Calculated band gaps for crystals of space group R3 that contain oxygen

We consider 20 crystals of space group R3 that contain oxygen. Their band gaps were calculated with FLEUR at the PBE level and are listed below. The geometries entering these calculations come from an earlier relaxation with PBEsol. Unlike the other columns, the mean atomic mass is not calculated but taken from the formula.

\begin{tabular}{lrr}
\hline
crystal & band gap (eV) & mean atomic mass (u) \\
\hline
Lu3GaO6 & 3.92 & 69.06 \\
Li7BiO6 & 2.24 & 25.25 \\
YScO3 & 4.38 & 36.37 \\
ZrTiZn2O6 & 2.75 & 36.58 \\
Na2TaNbO6 & 2.69 & 41.58 \\
Ti2AlGaO6 & 0.00 & 28.84 \\
ScAlGaInO6 & 3.19 & 35.25 \\
LaY3O6 & 4.30 & 50.16 \\
YSc2InO6 & 3.99 & 38.96 \\
LiTa2AgO6 & 2.28 & 57.27 \\
Li2HfMoO6 & 3.15 & 38.43 \\
LaLuSc2O6 & 4.35 & 49.98 \\
Al3InO6 & 3.78 & 29.18 \\
Zn5CdO6 & 0.52 & 44.61 \\
Mg2HfSiO6 & 5.00 & 35.12 \\
Li7NbO6 & 3.85 & 16.96 \\
CdCuSn2O6 & 0.00 & 50.94 \\
LiAlSn2O6 & 2.59 & 36.73 \\
Li2NbBiO6 & 1.51 & 41.18 \\
ZrTiCd2O6 & 2.30 & 45.99 \\
\hline
\end{tabular}

LaY3O6 and CdCuSn2O6 have nearly the same mean atomic mass (50.16 u and 50.94 u) but clearly different band gaps: 4.30 eV and 0.00 eV. Sorting the crystals by mean atomic mass gives no recognizable order in the band gap. The 3 crystals that contain cadmium have a mean band gap of 0.94 eV, while the others have one of 3.17 eV.